# Data on films that contain titanium: surface energy and mean nearest-neighbour distance

Calculations with EAM in LAMMPS gave the surface energy and mean nearest-neighbour distance listed here for 15 films that contain titanium.

```
crystal        crystal structure    film  surface energy (J/m²)  mean nearest-neighbour distance (Å)
TiW(010)                    Cmmm  13.7 Å                   1.93                                 2.76
TiW7(010)                   Cmmm  11.2 Å                   2.39                                 2.73
TiNiWMo(110)               F-43m   8.7 Å                   1.93                                 2.65
TiAg(100)                 P4/nmm   7.3 Å                   1.30                                 2.84
TiW3(100)                   C2/m   4.5 Å                   2.17                                 2.69
TiW5(010)                   Cmmm   6.7 Å                   2.68                                 2.74
Ti2TaMo3(010)               Cmmm   6.9 Å                   1.88                                 2.75
Ti3Co2Mo(110)               Fmm2   8.6 Å                   1.77                                 2.55
TiAlCu2(110)                P4mm   8.3 Å                   1.30                                 2.58
TiTaW2(010)                 Cmm2   9.0 Å                   2.08                                 2.76
ZrTi(100)                   Pmmn  10.7 Å                   1.56                                 2.98
TiCu(110)                 P4/nmm   6.6 Å                   1.51                                 2.60
TiMo5(101)                P4/mmm   9.0 Å                   2.32                                 2.70
TiAl4(11-20)                R-3m   8.8 Å                   1.00                                 2.75
ZrTiCu2(110)              P4/mmm   4.4 Å                   1.87                                 2.74
```

Within this table, the surface energy does not follow the mean nearest-neighbour distance in any clear way. Of all entries, ZrTi(100) has the largest mean nearest-neighbour distance (2.98 Å) and Ti3Co2Mo(110) the smallest (2.55 Å). The mean nearest-neighbour distance hardly differs between TiAl4(11-20) (2.75 Å) and ZrTiCu2(110) (2.74 Å), while the surface energy does: 1.00 J/m² against 1.87 J/m².